This table holds net spin moment per atom, density of states near the Fermi level and mean nearest-neighbour distance for 11 single layers. The values come from LDA calculations in VASP.

```
crystal    net moment per atom (μB)  DOS within 0.2 eV of the Fermi level (states/eV per atom)  mean nearest-neighbour distance (Å)
MnS2                          0.779                                                       0.57                                 2.27
CrCoS2Br2                     0.481                                                       0.24                                 2.30
MnPSe3                        0.359                                                       0.70                                 2.31
VS2                           0.047                                                       0.77                                 2.31
VPtSn2S8                      0.083                                                       0.30                                 2.37
Mn2TeSe                       0.628                                                       0.71                                 2.38
ZrVP2Cl2                      0.146                                                       0.74                                 2.40
MnPTe3                        0.305                                                       0.91                                 2.49
CrTe2                         0.774                                                       0.75                                 2.63
FeBi2Se4                      0.558                                                       0.94                                 2.71
Ce2TeI2                       0.393                                                       3.13                                 3.09
```

Mean nearest-neighbour distance and density of states near the Fermi level mostly rise together here. One exception: Mn2TeSe has a larger mean nearest-neighbour distance than VS2 (2.38 Å against 2.31 Å), while its density of states near the Fermi level is lower (0.71 states/eV per atom against 0.77 states/eV per atom). The density of states near the Fermi level is highest for Ce2TeI2 (3.13 states/eV per atom) and lowest for CrCoS2Br2 (0.24 states/eV per atom).